### Computed volume per atom and maximum atomic spin moment of crystals that contain lanthanum

The data cover 14 crystals that contain lanthanum. Their volume per atom and maximum atomic spin moment were computed in VASP 6.6.1 at the PBE level. The mean atomic mass follows directly from the formula of each crystal.

| crystal | structure | volume per atom (Å³) | max. spin moment of an atom (μB) | mean atomic mass (u) |
|---|---|---|---|---|
| La10MnGa3 | P6_3/mmc | 30.9 | 2.02 | 118.09 |
| La2CoNiSe6 | R-3 | 21.6 | 0.41 | 86.93 |
| La6Zn4Co12Pd | Im-3m | 17.3 | 1.02 | 82.98 |
| LaCrSbO | P4/nmm | 20.9 | 2.64 | 82.17 |
| LaInCo3Ni2 | P6_3/mmc | 15.2 | 1.40 | 78.27 |
| LaGa2Co3 | P6/mmm | 15.6 | 0.71 | 75.86 |
| La5Fe6Co13 | R-3m | 15.3 | 2.49 | 74.82 |
| LaNi3B | Imma | 14.5 | 0.00 | 65.16 |
| La2Ni5Si4 | Fmmm | 16.0 | 0.00 | 62.15 |
| LaGdCuO4 | I4mm | 13.8 | 6.77 | 60.53 |
| LaFe4Si2 | Pnnm | 15.1 | 2.26 | 59.78 |
| La2ZnMoO6 | R-3 | 13.0 | 1.51 | 53.51 |
| LaFe8Si5 | I4/mcm | 12.8 | 1.80 | 51.86 |
| LaAl8Ni4 | I4/mmm | 14.9 | 0.00 | 45.35 |

A mean maximum atomic spin moment of 3.64 μB holds for the 3 crystals that contain oxygen. The remaining crystals give a mean of 1.10 μB. The maximum atomic spin moment and the mean atomic mass show no clear relation in this table.

The densities here are probably slightly too low. PBE usually gives volumes slightly larger than measured.